### Distance to the site's neighbours, change in volume per atom and gap between filled and empty levels for a set of selenium-doped crystals

The table below lists the distance to the site's neighbours, change in volume per atom and gap between filled and empty levels of 14 selenium-doped crystals, all calculated with PBEsol in the unnamed plane-wave code.

| crystal | crystal structure | defect | mean distance to neighbours (Å) | change in volume (%) | gap between filled and empty levels (eV) |
|---|---|---|---|---|---|
| AgInTe2 | I-42d | Se-doped, cell of 32 atoms | 2.640 | −1.163 | 0.04 |
| CdTe | zinc blende | Se-doped, cell of 32 atoms | 2.664 | −1.161 | 0.61 |
| Cs3RbI2Br2 | R-3m | Se-doped, cell of 32 atoms | 3.688 | −0.929 | 0.00 |
| GaInSb2 | P1 | Se-doped, cell of 36 atoms | 2.696 | −0.213 | 0.00 |
| BaLiP | P-62m | Se-doped, cell of 27 atoms | 3.084 | 0.225 | 0.00 |
| Ge | P6_3/mmc | Se-doped, cell of 48 atoms | 2.620 | 0.767 | 0.00 |
| Cu2SiS3 | Cmc2_1 | Se-doped, cell of 36 atoms | 2.346 | 0.962 | 1.16 |
| Mg2Zn3S5 | R3m | Se-doped, cell of 30 atoms | 2.475 | 0.972 | 2.23 |
| GaInP2 | Cm | Se-doped, cell of 36 atoms | 2.550 | 1.148 | 0.00 |
| Ga4SbAsP2 | R3m | Se-doped, cell of 32 atoms | 2.555 | 1.203 | 0.00 |
| ZnS | zinc blende | Se-doped, cell of 54 atoms | 2.607 | 1.261 | 1.19 |
| SrZrO3 | Pnma | Se-doped, cell of 40 atoms | 2.492 | 3.474 | 2.89 |
| GaAgO2 | Pna2_1 | Se-doped, cell of 32 atoms | 2.391 | 3.723 | 0.00 |
| CaGe2O5 | Pbam | Se-doped, cell of 32 atoms | 2.306 | 6.028 | 1.16 |

Where the change in volume per atom is larger, the distance to the site's neighbours is mostly smaller. An exception to the tendency is found in Se-doped ZnS and Se-doped Cu2SiS3, where the change in volume per atom is larger for Se-doped ZnS (1.261 % versus 0.962 %) while the distance to the site's neighbours of Se-doped ZnS is larger (2.607 Å versus 2.346 Å). Se-doped Cs3RbI2Br2 has the largest distance to the site's neighbours in the table, 3.688 Å, and Se-doped CaGe2O5 the smallest distance to the site's neighbours, 2.306 Å. Taken on their own, the 3 crystals that contain oxygen give a mean distance to the site's neighbours of 2.396 Å, against 2.720 Å for the rest.